Calculations with MACE-MPA-0, run in MACE 0.3.16, supplied the surface energy and mean nearest-neighbour distance of the 12 films that contain cadmium collected in the table below.

```
crystal	crystal structure	film	surface energy (J/m²)	mean nearest-neighbour distance (Å)
ZnCdO2(11-20)	R3m	3.4 Å	0.55	1.93
MgZnCdO3(010)	Cm	5.0 Å	0.97	1.96
Zn2CdS3(100)	I-4m2	5.9 Å	0.43	2.36
ZnCd2SeS2(100)	I-4m2	4.1 Å	0.24	2.41
ZnCdSe2(11-20)	R3m	4.2 Å	0.20	2.46
ZnCd2Se2S(100)	I-4m2	6.3 Å	0.33	2.51
MgZnCd2Te4(010)	Cm	11.5 Å	0.19	2.74
CdPtPb(110)	half-Heusler	11.5 Å	0.53	2.83
CdSnTe3(11-20)	R3m	8.9 Å	-0.01	2.88
MgCdAg2(110)	Heusler	7.0 Å	0.72	2.90
CdAuSn8(010)	C222	17.7 Å	0.37	2.91
BaCd2Sb2(11-20)	P-3m1	7.3 Å	0.44	2.99
```

No consistent relation between the surface energy and the mean nearest-neighbour distance emerges from these values.